Calculations with PBEsol in the unnamed plane-wave code gave the mean nearest-neighbour distance, density and net spin moment per atom shown here. The table contains 9 crystals of three elements. No calculation was needed for the mean atomic mass. The formula determines it.

```
crystal,structure,mean nearest-neighbour distance (Å),density (g/cm³),mean atomic mass (u),net moment per atom (μB)
TiMnO4,Pmn2_1,1.905,4.380,28,0.50
TiVO4,Pc,1.847,4.488,27,0.17
CaRuO3,Imma,2.032,5.597,38,0.28
Co3Ni2Ru,P3m1,2.443,9.935,66,0.94
VInO3,Pnma,2.020,6.665,43,0.39
CoRu2Sn,P4_2/mmc,2.608,11.080,95,0.61
RbCuBr3,Pbcn,2.656,4.524,78,0.16
TaFeGe,P-62m,2.465,12.494,103,0.02
SrTi3O6,P4/mmm,2.061,4.796,33,0.19
```

The density ranges from 4.380 g/cm³ for TiMnO4 to 12.494 g/cm³ for TaFeGe. A higher mean atomic mass tends to go with a higher density. The rule does not hold for every pair. RbCuBr3 and CaRuO3 form an exception. The mean atomic mass of RbCuBr3 is 78 u, against 38 u for CaRuO3. The density of RbCuBr3 is 4.524 g/cm³, which is lower than the 5.597 g/cm³ of CaRuO3. The lower density of RbCuBr3 comes from the room its atoms take up. Its volume per atom is 28.5 Å³, against 11.2 Å³ for CaRuO3. The heavier atoms of RbCuBr3 do not offset this. Density is mass over volume, so this is the entire reason. A mean density of 5.185 g/cm³ holds for the 5 crystals that contain oxygen. The remaining crystals give a mean of 9.508 g/cm³.